The table below lists the minimum direct gap and density of 15 crystals that contain selenium. All values were calculated with HSE06 in VASP.

\begin{tabular}{lrr}
\hline
crystal & minimum direct gap (eV) & density (g/cm³) \\
\hline
Ca5TeSe4 (I4/m) & 3.35 & 3.9 \\
AlCuSeS (I2\_12\_12\_1) & 2.66 & 4.1 \\
ZnAlAsSe (R3m) & 2.38 & 4.5 \\
MgCd3Se2S2 (R3m) & 1.85 & 4.6 \\
Li2HgSiSe4 (I-42m) & 2.33 & 4.8 \\
ZnBeSe2 (Pmc2\_1) & 3.44 & 4.8 \\
AlCdSbSe (R3m) & 1.23 & 4.9 \\
Zn4CdSe3S2 (R3m) & 2.36 & 4.9 \\
BeSe (NiAs type) & 3.33 & 5.0 \\
ZnCu2GeSe4 (I-4) & 1.19 & 5.5 \\
Ga2CuAgSe4 (I-4) & 1.35 & 5.5 \\
In2CuAsSe2 (I-4m2) & 0.54 & 5.6 \\
Ge2Bi2Se5 (Cm) & 0.78 & 6.3 \\
MgPb2SeS2 (I4/mmm) & 1.79 & 6.5 \\
ZrSeO (P4/nmm) & 1.32 & 7.0 \\
\hline
\end{tabular}

ZrSeO came out with the highest density, 7.0 g/cm³, and Ca5TeSe4 with the lowest density, 3.9 g/cm³. When the crystals were compared, those with a higher density mostly had a smaller minimum direct gap. The trend was broken by BeSe and MgCd3Se2S2: although the density of BeSe (5.0 g/cm³) was higher than that of MgCd3Se2S2 (4.6 g/cm³), its minimum direct gap (3.33 eV) was larger than that of MgCd3Se2S2 (1.85 eV). A second departure from the tendency appeared for MgPb2SeS2 against ZnCu2GeSe4. The higher density belonged to MgPb2SeS2 (6.5 g/cm³, compared with 5.5 g/cm³ for ZnCu2GeSe4), but the minimum direct gap we calculated for MgPb2SeS2 (1.79 eV) is larger than that for ZnCu2GeSe4 (1.19 eV). Averaged over the 3 crystals that contain aluminium, the density was 4.5 g/cm³. For the other crystals it was 5.4 g/cm³.